Listed below are 12 crystals with the wurtzite structure with their minimum direct gaps. These are calculated values, obtained with HSE06@PBE in GPAW 26.7.0. The structures were not relaxed in these calculations but had been relaxed with PBE before. The mean atomic mass is simply derived from the formula and is not a calculated result.

| crystal | mean atomic mass (u) | minimum direct gap (eV) |
|---|---|---|
| BeSe | 44.0 | 4.9 |
| AlAs | 51.0 | 2.4 |
| LiF | 13.0 | 9.7 |
| LiBr | 43.4 | 6.0 |
| BP | 20.9 | 3.6 |
| AlP | 29.0 | 3.1 |
| BeO | 12.5 | 9.3 |
| SiSn | 73.4 | 0.6 |
| GaP | 50.3 | 2.0 |
| LiI | 66.9 | 5.2 |
| SnC | 65.4 | 1.5 |
| ZnO | 40.7 | 2.5 |

The minimum direct gap ranges from 0.6 eV for SiSn to 9.7 eV for LiF. The minimum direct gap and the mean atomic mass tend to move in opposite directions: crystals with a larger minimum direct gap mostly show a lower mean atomic mass. This does not hold for LiI and ZnO. The minimum direct gap of LiI is larger, at 5.2 eV against 2.5 eV, but its mean atomic mass is higher, at 66.9 u against 40.7 u. Another exception is LiBr, whose minimum direct gap of 6.0 eV is larger than that of BP (3.6 eV), while its mean atomic mass (43.4 u) is nonetheless higher than the value for BP (20.9 u). The 3 crystals that contain lithium have a mean minimum direct gap of 7.0 eV, the others one of 3.3 eV. The minimum direct gap decreases steadily down the group in the series BP 3.6 eV, AlP 3.1 eV, GaP 2.0 eV.